**Table of mean nearest-neighbour distance, formation energy and density for crystals that contain lanthanum**

In the table, 6 crystals that contain lanthanum are listed together with their mean nearest-neighbour distance, formation energy and density, obtained from r2SCAN calculations performed in GPAW. No calculation is involved in the mean atomic mass, which is determined by the formula.

```
crystal     structure  mean nearest-neighbour distance (Å)  formation energy (eV/atom)  mean atomic mass (u)  density (g/cm³)
LaBi3      Cu3Au type                                3.542                       -0.61                   191             10.1
LaYRh2As2        Imm2                                2.655                       -1.25                    97              7.7
LaGa2            Imma                                2.824                       -0.71                    93              6.7
La2Ga8Co       P4/mmm                                2.807                       -0.44                    81              6.9
LaN         rock salt                                2.653                       -1.51                    76              6.8
KLaNb2O6        I-42m                                2.153                       -2.99                    46              5.9
```

In general, the density is higher where the mean atomic mass is higher. A counterexample is LaGa2, whose mean atomic mass (93 u) is higher than that of La2Ga8Co (81 u) but whose density (6.7 g/cm³) is lower than the value for La2Ga8Co (6.9 g/cm³). The densities range from 5.9 g/cm³ for KLaNb2O6 to 10.1 g/cm³ for LaBi3.